For 10 crystals of space group P4/mmm, we calculated the formation energy and density of states near the Fermi level with PBEsol, using CP2K. The results are collected in the table that follows. One column is different in kind: the mean atomic mass is simply worked out from the formula of each crystal.

| crystal | formation energy (eV/atom) | mean atomic mass (u) | DOS within 0.2 eV of the Fermi level (states/eV per atom) |
|---|---|---|---|
| Ti2ZnPd | -0.3663 | 67 | 1.04 |
| Ti2ZnNi | -0.2806 | 55 | 1.22 |
| BaNb2PbO6 | -2.5074 | 63 | 0.28 |
| TaSnPb2O6 | -1.7908 | 81 | 0.21 |
| BaMn2SnO6 | -1.8784 | 46 | 0.20 |
| GaAgRe2 | 0.6686 | 138 | 0.84 |
| Sn2SN | 0.3057 | 71 | 0.62 |
| CoPtSi4 | -0.5060 | 61 | 0.21 |
| TaAlRu2 | -0.6628 | 103 | 0.21 |
| TiCo2Ir | -0.4101 | 89 | 1.07 |

As a rule of thumb, the formation energy follows the density of states near the Fermi level here. A crystal whose density of states near the Fermi level is higher mostly has a formation energy that is higher. One exception is TiCo2Ir. Its density of states near the Fermi level of 1.07 states/eV per atom is higher than the 0.62 states/eV per atom of Sn2SN, but its formation energy, at -0.4101 eV/atom, is lower than that of Sn2SN, at 0.3057 eV/atom. Likewise, when Ti2ZnNi is compared with GaAgRe2, the density of states near the Fermi level is higher for Ti2ZnNi (1.22 states/eV per atom, against 0.84 states/eV per atom for GaAgRe2), but the formation energy of Ti2ZnNi is lower than that of GaAgRe2, with -0.2806 eV/atom against 0.6686 eV/atom.

These results say nothing about whether each crystal can be made in practice, and some of the crystals exist only as calculated structures.